# Crystals of space group P-4m2: volume per atom, band gap and lattice parameter c

The table holds volume per atom, band gap and lattice parameter c for 10 crystals of space group P-4m2. The values come from rSCAN calculations run in GPAW.

| crystal | volume per atom (Å³) | band gap (eV) | c (Å) |
|---|---|---|---|
| Cd2TeSe | 31.8 | 0.9 | 6.314 |
| HgCdSe2 | 29.3 | 0.2 | 6.151 |
| GaAlSb2 | 29.1 | 0.7 | 6.142 |
| Ga2SbAs | 25.8 | 0.3 | 5.898 |
| InCuSe2 | 24.5 | 0.0 | 5.780 |
| Ga2AsP | 21.7 | 1.5 | 5.576 |
| Si3Ge | 20.7 | 0.6 | 5.494 |
| Si3C | 14.7 | 0.0 | 4.998 |
| HfSiC2 | 13.1 | 0.0 | 4.794 |
| GaAlN2 | 11.0 | 3.4 | 4.444 |

Here band gap and lattice parameter c vary without a clear connection. Averaged over the 4 crystals that contain gallium, the band gap is 1.5 eV. For the remaining crystals it is 0.3 eV.